## Minimum optical phonon frequency, density and shear modulus of selected crystals of four elements

For 13 crystals of four elements I calculated minimum optical phonon frequency, density and shear modulus with PET-OMAD-S. The runs were done in UPET 0.3.1, and the results are in the table.

```
crystal      structure  min. optical phonon at Γ (cm⁻¹)  density (g/cm³)  shear modulus (GPa)
TiTaCN            P3m1                           162.42           10.032                154.9
Si4GeCN8           R3m                           161.80            4.308                138.8
Mg3ZnGe2O8        R-3m                           135.49            4.805                 92.4
Nb2WMoSi8         Cmm2                           120.89            6.891                132.7
Li3In2CoO6        C2/m                           102.65            5.628                 51.3
ZrTiMo4N6        P-3m1                            96.58            8.350                202.0
Al2InSbN2        I-4m2                            90.49            5.202                 30.7
Co2PtSnO4         C2/m                            73.40            9.561                 91.9
Hf4TiTa5Si6         P3                            58.22           11.557                 77.1
Tl2Pt10AsP        Pmmm                            52.65           18.098                 53.5
Al2GaInP4          R3m                            48.09            3.491                 38.1
SnPb3Te2Se2       C2/m                            18.95            7.906                 22.4
CdHgTeSe           R3m                            18.22            6.875                 12.0
```

I see no consistent connection between density and shear modulus in these data.